We calculated the mean nearest-neighbour distance, density and electronic permittivity of 12 crystals of three elements with PBE, using ABINIT, and collected the results in the table below.

| crystal | structure | mean nearest-neighbour distance (Å) | density (g/cm³) | electronic relative permittivity |
|---|---|---|---|---|
| NaZnF3 | cubic perovskite | 2.19 | 3.638 | 2.2 |
| MgCO3 | R-3c | 1.46 | 2.907 | 2.8 |
| Na3I2Cl | P-3m1 | 3.10 | 3.207 | 3.1 |
| NaAlH4 | I4_1/a | 1.77 | 1.277 | 3.2 |
| NaLiS | half-Heusler | 2.70 | 1.705 | 3.6 |
| ScPO4 | I4_1/amd | 1.66 | 3.598 | 3.8 |
| Al5GaN6 | P31m | 1.91 | 3.693 | 4.7 |
| AlBN2 | P3m1 | 1.66 | 3.285 | 4.8 |
| Al5InN6 | P31m | 1.92 | 4.045 | 5.0 |
| LiMgN | half-Heusler | 2.17 | 2.391 | 5.1 |
| InPS4 | I-4 | 2.14 | 2.895 | 5.4 |
| NbGaO4 | Cmmm | 1.99 | 5.569 | 5.7 |

We found no systematic connection between the density and the electronic permittivity here. The electronic permittivity ranged from 2.2 for NaZnF3 to 5.7 for NbGaO4.